Volume per atom, formation energy and maximum zone-centre phonon frequency without LO shift of crystals of space group Cmmm

Here are 10 crystals of space group Cmmm, and for each one we've got the volume per atom, formation energy and maximum zone-centre phonon frequency without LO shift, computed with SevenNet-l3i5 using SevenNet.

```
crystal,volume per atom (Å³),formation energy (eV/atom),"max. phonon at Γ, no LO shift (cm⁻¹)"
ZnCu3F8,11.8,-1.736,420.8
MnFe3,11.3,-0.035,254.9
NbMoSe4,23.0,-0.396,260.4
LuTaO4,13.0,-3.210,787.7
Ba3Zr2HfO9,15.2,-3.282,734.6
Nb2Se5,30.3,-0.422,230.5
Ca3Zr2HfO9,14.2,-3.137,817.0
Sc2InBN4,11.0,-0.482,632.7
Sr3Zr2HfO9,14.6,-3.249,795.4
MgHg3O4,14.0,-0.720,400.3
```

The highest maximum zone-centre phonon frequency without LO shift in the table belongs to Ca3Zr2HfO9, at 817.0 cm⁻¹, and the lowest to Nb2Se5, at 230.5 cm⁻¹. Maximum zone-centre phonon frequency without LO shift and formation energy mostly pull in opposite directions in this table. Ca3Zr2HfO9 and Ba3Zr2HfO9 don't follow the trend. The maximum zone-centre phonon frequency without LO shift of Ca3Zr2HfO9 is 817.0 cm⁻¹, that of Ba3Zr2HfO9 734.6 cm⁻¹, yet Ca3Zr2HfO9 has the higher formation energy: −3.137 eV/atom against −3.282 eV/atom. The 3 crystals that contain zirconium have a mean maximum zone-centre phonon frequency without LO shift of 782.3 cm⁻¹, the rest 426.8 cm⁻¹.

These calculations don't show which of the crystals can be made. A few of them are known only on paper.